This page lists the maximum shift of a host atom and maximum gap near the Fermi level of 9 point defects in crystals that contain phosphorus. I calculated all values with PBEsol in GPAW.

| crystal | crystal structure | defect | max. shift of a host atom (Å) | max. gap near the Fermi level (eV) |
|---|---|---|---|---|
| Al2AsP | P3m1 | P-on-Al antisite (next to 3 As and 1 P), cell of 36 atoms | 0.0 | 0.4 |
| Al3GaP4 | P-43m | P interstitial, cell of 33 atoms | 1.1 | 0.3 |
| InCuSn2P4 | I-4 | In vacancy, cell of 31 atoms | 0.3 | 0.2 |
| Al5As4P | I-4 | As-on-Al antisite (next to 3 As and 1 P), cell of 30 atoms | 0.1 | 0.7 |
| AgP2 | P2_1/c | Li interstitial, cell of 25 atoms | 0.5 | 0.6 |
| Na6AsPSe8 | P-4 | Na vacancy (site 1 of 4), cell of 31 atoms | 0.5 | 0.6 |
| NaZnP | P4/nmm | P vacancy, cell of 23 atoms | 0.1 | 0.3 |
| Al3AsP2 | Imm2 | P interstitial, cell of 31 atoms | 1.0 | 0.7 |
| ZnGeP2 | I-42d | Zn-on-Ge antisite, cell of 32 atoms | 0.1 | 0.9 |

In this set, maximum shift of a host atom and maximum gap near the Fermi level do not seem to be related in any clear way. Maximum shift of a host atom ranges from 0.0 Å for the P-on-Al antisite in Al2AsP up to 1.1 Å for the P interstitial in Al3GaP4.